## Lattice parameter a and density of crystals with the cubic perovskite structure

Here we list lattice parameter a and density for 12 crystals with the cubic perovskite structure. The calculations used PET-OMat-S and were run in UPET. The mean atomic mass is given by the formula of each crystal. It is not a result of the calculations.

| crystal | a (Å) | density (g/cm³) | mean atomic mass (u) |
|---|---|---|---|
| RuPbO3 | 3.99 | 9.311 | 71.3 |
| HfGeO3 | 4.10 | 7.223 | 59.8 |
| BaMoO3 | 4.14 | 6.601 | 56.3 |
| LaScO3 | 4.08 | 5.684 | 46.4 |
| KNbSe3 | 5.14 | 4.516 | 73.8 |
| KPdF3 | 4.30 | 4.231 | 40.5 |
| NaNbO3 | 4.01 | 4.228 | 32.8 |
| RbPbBr3 | 5.98 | 4.130 | 106.5 |
| CsCuCl3 | 4.98 | 4.076 | 60.6 |
| RbGeBr3 | 5.58 | 3.804 | 79.6 |
| RbSnBr3 | 5.88 | 3.632 | 88.8 |
| KMnF3 | 4.26 | 3.238 | 30.2 |

The largest lattice parameter a belongs to RbPbBr3 (5.98 Å). The smallest lattice parameter a belongs to RuPbO3 (3.99 Å). In most cases, the mean atomic mass is higher where the lattice parameter a is larger. This is a tendency, not a rule. Compare KPdF3 and RuPbO3. KPdF3 has the larger lattice parameter a, 4.30 Å against 3.99 Å. But its mean atomic mass is lower, 40.5 u against 71.3 u. Replacing one element by the next one down its group raises the lattice parameter a each time: RbGeBr3 5.58 Å, RbSnBr3 5.88 Å, RbPbBr3 5.98 Å. RuPbO3 and NaNbO3 are close in lattice parameter a, with 3.99 Å and 4.01 Å. Still, their values of mean atomic mass are far apart, 71.3 u and 32.8 u. Of the crystals listed, 3 contain bromine. On average their lattice parameter a is 5.81 Å. The other crystals average 4.33 Å.